### Results for crystals that contain indium: band gap and effective hole mass

Below you find the band gap and effective hole mass for 12 crystals that contain indium. The numbers are calculated values. We used r2SCAN in VASP.

```
crystal         structure  band gap (eV)  hole mass (mₑ)
TaInO4               Cmmm            3.0            1.91
Sc3Ga2InN6             C2            2.0            0.53
Al3Ga2InAs2P4          Cm            1.8            0.27
Y2Sc2Ga2InN7         Imm2            1.5            0.47
CsInI4               Cmmm            1.5            2.35
Sc8Al2GaInN12         P-1            1.2            0.71
AlGaInAs3              Cc            1.1            0.16
Y2Sc5InN8            C222            0.9            0.40
Al2GaIn2SbAs4          Cm            0.8            0.14
Al5Ga6InSb9As3         Cm            0.6            0.12
AlIn2Sb2P           I-4m2            0.6            0.12
AlGaIn3N5             R3m            0.6            0.25
```

The 3 crystals that contain antimony have a mean band gap of 0.7 eV. For the others the mean is 1.5 eV. Crystals with a larger effective hole mass tend to have a larger band gap as well.

Sc8Al2GaInN12 and Al3Ga2InAs2P4 break the pattern. Sc8Al2GaInN12 has the larger effective hole mass, at 0.71 mₑ against 0.27 mₑ. Its band gap, 1.2 eV, is smaller than the 1.8 eV of Al3Ga2InAs2P4. CsInI4 against Sc3Ga2InN6 breaks the tendency too. The effective hole mass is 2.35 mₑ for CsInI4 and 0.53 mₑ for Sc3Ga2InN6, so CsInI4 has the larger effective hole mass. Even so, CsInI4 has the smaller band gap, with 1.5 eV against 2.0 eV.